Crystals that contain aluminium, calculated band gap and effective hole mass

The table lists 6 crystals that contain aluminium with their band gap and effective hole mass, calculated with LDA in GPAW 26.7.0. Relaxation of the structures had been done with PBE+D3(BJ) in advance. The mean atomic mass requires no calculation beyond the formula.

| crystal | structure | mean atomic mass (u) | band gap (eV) | hole mass (mₑ) |
|---|---|---|---|---|
| YAlO3 | P3m1 | 33 | 2.79 | 1.303 |
| AlHO2 | Cmc2_1 | 15 | 5.28 | 1.202 |
| Al3Ga5S8 | P3m1 | 43 | 1.13 | 0.478 |
| Al2Ga5InS8 | P3m1 | 48 | 1.14 | 0.477 |
| Al2TeSe | Cm | 65 | 0.83 | 0.366 |
| Al2GaIn3Se6 | Cm | 78 | 0.92 | 0.291 |

A tendency is seen for the mean atomic mass to be lower in crystals whose band gap is larger. Against the tendency, the mean atomic mass of Al2Ga5InS8 is higher than that of Al3Ga5S8 (48 u against 43 u), although Al2Ga5InS8 has the larger band gap (1.14 eV against 1.13 eV). The largest band gap in the table is found for AlHO2 (5.28 eV), the smallest for Al2TeSe (0.83 eV). Averaged over the 3 crystals that contain gallium, the band gap is 1.06 eV. Over the remaining crystals it is 2.97 eV.